Calculations with GFN1-xTB in tblite give the transverse speed of sound and volume per atom of the 11 crystals of space group P31m collected in the table. The column for mean atomic mass is included for comparison. It is fixed by the formula rather than obtained from the calculations.

```
crystal,transverse speed of sound (km/s),mean atomic mass (u),volume per atom (Å³)
B6AsN5,7.963,17.48,7.1
B6As2PN3,5.774,23.97,9.5
Si5PbC6,4.929,34.97,12.1
Al3GaIn2P6,3.094,47.18,23.0
Si6Ge5Sn,3.085,54.20,23.6
Al6SbAs3P2,2.877,47.53,21.9
Si6GeSn5,2.361,69.56,26.3
AlGa2In3As3P3,2.319,69.05,24.1
SiGe8Sn3,2.236,80.44,25.9
In6As3P2N,1.817,82.47,25.2
Cu6BrCl5,1.725,53.20,21.4
```

Of all the crystals listed, B6AsN5 has the highest transverse speed of sound (7.963 km/s) and Cu6BrCl5 the lowest (1.725 km/s). As a rule, though not always, the crystals whose mean atomic mass is higher are those whose transverse speed of sound is lower.

Compare Si6GeSn5 with Cu6BrCl5. The mean atomic mass of Si6GeSn5 is 69.56 u, that of Cu6BrCl5 53.20 u, and yet the transverse speed of sound of Si6GeSn5 (2.361 km/s) is higher than that of Cu6BrCl5 (1.725 km/s). Dividing the table into the 3 crystals that contain nitrogen and those that do not gives mean transverse speed of sound values of 5.185 km/s and 2.828 km/s respectively.